## Work function and density of states near the Fermi level of films that contain phosphorus

So we have 8 films that contain phosphorus. For each, the table shows the work function and density of states near the Fermi level, calculated with PBE. The code was VASP 6.6.1.

\begin{tabular}{lrrrr}
\hline
crystal & crystal structure & film & work function (eV) & DOS within 0.2 eV of the Fermi level (states/eV per atom) \\
\hline
InP(10-10) & – & 10 Å, P at the surface & 5.3 & 0.5 \\
VCoP2(11-20) & P6\_3/mmc & 8.2 Å & 5.0 & 0.7 \\
NiMoP2(10-10) & P6\_3/mmc & 11.6 Å & 4.9 & 0.5 \\
Ir4Ru2P3(111) & – & 10 Å, Ru at the surface & 4.6 & 0.8 \\
Mn3P2Te(001) & – & 9 Å, Te at the surface & 4.3 & 0.6 \\
RuMoP(10-10) & P-62m & 5.2 Å & 4.2 & 1.3 \\
Ru2AsP(010) & Pmc2\_1 & 12.9 Å & 4.2 & 0.5 \\
CsMn2P2(101) & I4/mmm & 11.1 Å & 3.7 & 0.6 \\
\hline
\end{tabular}

In this set of crystals, the density of states near the Fermi level and the work function don't show a clear connection. For the work function, the two ends are InP(10-10) at 5.3 eV and CsMn2P2(101) at 3.7 eV.